**Comparing ionisation energy, electron affinity and band gap across films that contain strontium**

Here, 14 films that contain strontium are listed with their ionisation energy, electron affinity and band gap. Each value was computed with r2SCAN in VASP. Before these calculations, all structures were relaxed with PBE.

```json
[
  {"crystal": "Ba2Sr3O5(001)", "crystal structure": "–", "film": "13 Å, Ba at the surface", "ionisation energy (eV)": 2.318, "electron affinity (eV)": 0.70, "band gap (eV)": 1.6},
  {"crystal": "Sr2PdO3(100)", "crystal structure": "Immm", "film": "3.6 Å", "ionisation energy (eV)": 1.666, "electron affinity (eV)": 0.91, "band gap (eV)": 0.8},
  {"crystal": "SrO(001)", "crystal structure": "rock salt", "film": "7.8 Å", "ionisation energy (eV)": 3.743, "electron affinity (eV)": 0.92, "band gap (eV)": 2.8},
  {"crystal": "Sr2H3I(11-20)", "crystal structure": "P-3m1", "film": "8.5 Å", "ionisation energy (eV)": 4.053, "electron affinity (eV)": 0.99, "band gap (eV)": 3.1},
  {"crystal": "SrHfO3(100)", "crystal structure": "I4/mcm", "film": "5.8 Å", "ionisation energy (eV)": 5.545, "electron affinity (eV)": 1.40, "band gap (eV)": 4.1},
  {"crystal": "SrCO3(010)", "crystal structure": "Pnma", "film": "10.3 Å", "ionisation energy (eV)": 6.316, "electron affinity (eV)": 1.85, "band gap (eV)": 4.5},
  {"crystal": "SrCaGe(100)", "crystal structure": "Pnma", "film": "8.2 Å", "ionisation energy (eV)": 2.215, "electron affinity (eV)": 2.00, "band gap (eV)": 0.2},
  {"crystal": "SrMg2N2(11-20)", "crystal structure": "P-3m1", "film": "7.3 Å", "ionisation energy (eV)": 3.432, "electron affinity (eV)": 2.41, "band gap (eV)": 1.0},
  {"crystal": "Sr3Cl2F4(111)", "crystal structure": "–", "film": "10 Å, Cl at the surface", "ionisation energy (eV)": 8.989, "electron affinity (eV)": 3.13, "band gap (eV)": 5.9},
  {"crystal": "SrCa2Br2F4(110)", "crystal structure": "–", "film": "10 Å, Br at the surface", "ionisation energy (eV)": 7.953, "electron affinity (eV)": 3.28, "band gap (eV)": 4.7},
  {"crystal": "Sr2MgWO6(100)", "crystal structure": "I4/m", "film": "8.4 Å", "ionisation energy (eV)": 5.510, "electron affinity (eV)": 3.39, "band gap (eV)": 2.1},
  {"crystal": "SrSb2O6(11-20)", "crystal structure": "P-31m", "film": "5.4 Å", "ionisation energy (eV)": 6.919, "electron affinity (eV)": 4.20, "band gap (eV)": 2.7},
  {"crystal": "Sr3Mn2O5(001)", "crystal structure": "–", "film": "13 Å, Mn at the surface", "ionisation energy (eV)": 5.284, "electron affinity (eV)": 4.22, "band gap (eV)": 1.1},
  {"crystal": "Sr3Cd3Ge3Te8Se4(100)", "crystal structure": "–", "film": "13 Å, Se at the surface", "ionisation energy (eV)": 5.641, "electron affinity (eV)": 4.67, "band gap (eV)": 1.0}
]
```

Among these crystals, the ionisation energy is highest for Sr3Cl2F4(111), with 8.989 eV. It is lowest for Sr2PdO3(100), with 1.666 eV. The columns for ionisation energy and band gap show a trend. The band gap mostly increases as the ionisation energy increases. One exception can be seen when Sr3Cd3Ge3Te8Se4(100) is compared with SrO(001). Sr3Cd3Ge3Te8Se4(100) has the higher ionisation energy, 5.641 eV against 3.743 eV. But its band gap is smaller, 1.0 eV against 2.8 eV. Likewise, SrSb2O6(11-20) and SrHfO3(100) go against the tendency. The ionisation energy is higher for SrSb2O6(11-20) (6.919 eV) than for SrHfO3(100) (5.545 eV). The band gap of SrSb2O6(11-20) (2.7 eV) is nevertheless smaller than that of SrHfO3(100) (4.1 eV).